Minimum optical phonon frequency, minimum direct gap, bulk modulus and effective hole mass in a set of crystals that contain antimony

All values in the table are calculated results: the minimum optical phonon frequency, minimum direct gap, bulk modulus and effective hole mass of 7 crystals that contain antimony, obtained with PBEsol in CP2K.

| crystal | min. optical phonon at Γ (cm⁻¹) | minimum direct gap (eV) | bulk modulus (GPa) | hole mass (mₑ) |
|---|---|---|---|---|
| Al3GaSb2As2 (Fmm2) | 72.34 | 0.467 | 58 | 0.1 |
| Al3SbAs2 (P3m1) | 50.72 | 0.547 | 61 | 0.2 |
| Al4SbAs3 (P-43m) | 77.66 | 0.672 | 63 | 0.2 |
| Al2SbAs (P-4m2) | 72.94 | 0.679 | 58 | 0.2 |
| Al4SbAs3 (I-42m) | 80.68 | 1.035 | 63 | 0.2 |
| SnSb2O6 (P-31m) | 90.69 | 1.114 | 92 | 0.6 |
| KLi2Sb (Heusler) | 119.73 | 1.575 | 25 | 0.2 |

Crystals with a higher minimum optical phonon frequency mostly also have a larger minimum direct gap. Al3GaSb2As2 and Al3SbAs2 depart from this pattern. The minimum optical phonon frequency is higher for Al3GaSb2As2 (72.34 cm⁻¹) than for Al3SbAs2 (50.72 cm⁻¹), yet the minimum direct gap of Al3GaSb2As2, at 0.467 eV, is smaller than the 0.547 eV found for Al3SbAs2. The minimum optical phonon frequency ranges from 50.72 cm⁻¹ for Al3SbAs2 up to 119.73 cm⁻¹ for KLi2Sb.